Below are Debye temperature, Poisson's ratio, elastic constant C13 and minimum optical phonon frequency of 15 crystals of space group P3m1, all computed with PET-OMat-S in UPET 0.3.1.

| crystal | elastic Debye temperature (K) | Poisson's ratio | C13 (GPa) | min. optical phonon at Γ (cm⁻¹) |
|---|---|---|---|---|
| MgCdHgSe3 | 179.57 | 0.347 | 29.27 | 25 |
| MgCdAsCl | 183.16 | 0.347 | 16.26 | 25 |
| NbSnPbC | 213.23 | 0.305 | 26.41 | 50 |
| MgZn5Te3Se3 | 223.81 | 0.305 | 24.15 | 24 |
| Li18Si3Pb5 | 247.82 | 0.269 | 7.40 | 19 |
| Ni3PtSiGe | 311.86 | 0.384 | 139.57 | 82 |
| Y4AlInN6 | 363.06 | 0.359 | 102.07 | 56 |
| Ga3CoCu | 378.90 | 0.274 | 56.15 | 117 |
| CoNiPt | 380.92 | 0.298 | 115.59 | 88 |
| Ta3NbCo8 | 406.76 | 0.297 | 129.43 | 44 |
| ZrNb2Mo3N6 | 426.32 | 0.386 | 175.54 | 80 |
| NiCuRu | 436.03 | 0.299 | 112.81 | 108 |
| Ta2W4CN5 | 566.54 | 0.243 | 178.89 | 66 |
| HfTaVC3 | 598.85 | 0.219 | 156.35 | 108 |
| GaBPN | 733.44 | 0.196 | 35.33 | 154 |

Crystals with a higher minimum optical phonon frequency mostly have a higher Debye temperature as well. Compare Ga3CoCu with Ta2W4CN5. With 117 cm⁻¹, Ga3CoCu has the higher minimum optical phonon frequency (against 66 cm⁻¹), yet its Debye temperature of 378.90 K is lower than the 566.54 K of Ta2W4CN5. Ni3PtSiGe and Ta3NbCo8 are another exception. Ni3PtSiGe has the higher minimum optical phonon frequency (82 cm⁻¹ against 44 cm⁻¹), yet its Debye temperature is lower than that of Ta3NbCo8 (311.86 K against 406.76 K). The 3 crystals that contain magnesium have a mean minimum optical phonon frequency of 25 cm⁻¹. The others average 81 cm⁻¹.